Calculated maximum atomic spin moment and substitution energy for point defects in crystals that contain tin

We report the maximum atomic spin moment and substitution energy of 8 point defects in crystals that contain tin. Each value was calculated with r2SCAN+rVV10, as implemented in the unnamed code.

```
crystal     crystal structure                      defect  max. spin moment of an atom (μB)  substitution energy (eV)
SnS2                   P6_3mc  Li-doped, cell of 24 atoms                             0.392                       2.8
SnS                      Pnma  Ir-doped, cell of 32 atoms                             0.439                       2.5
Ca2SnO4                  Pbam  As-doped, cell of 28 atoms                             0.482                       6.7
Zr2AuIrSn2                R3m  Fe-doped, cell of 24 atoms                             1.681                       2.3
Sn                    diamond  Mo-doped, cell of 32 atoms                             1.899                       3.2
Cu2ZnSnS4               I-42m  Cr-doped, cell of 40 atoms                             3.411                       0.7
SnO                    P4/nmm  Fe-doped, cell of 32 atoms                             3.499                       0.8
MnSnO3                    R-3  Cr-doped, cell of 40 atoms                             4.142                      -0.9
```

A higher substitution energy is, in most cases, accompanied by a smaller maximum atomic spin moment. Compared with Li-doped SnS2, As-doped Ca2SnO4 has a higher substitution energy (6.7 eV against 2.8 eV) but a larger maximum atomic spin moment (0.482 μB against 0.392 μB), contrary to the trend. The substitution energy is highest for As-doped Ca2SnO4 (6.7 eV) and lowest for Cr-doped MnSnO3 (-0.9 eV).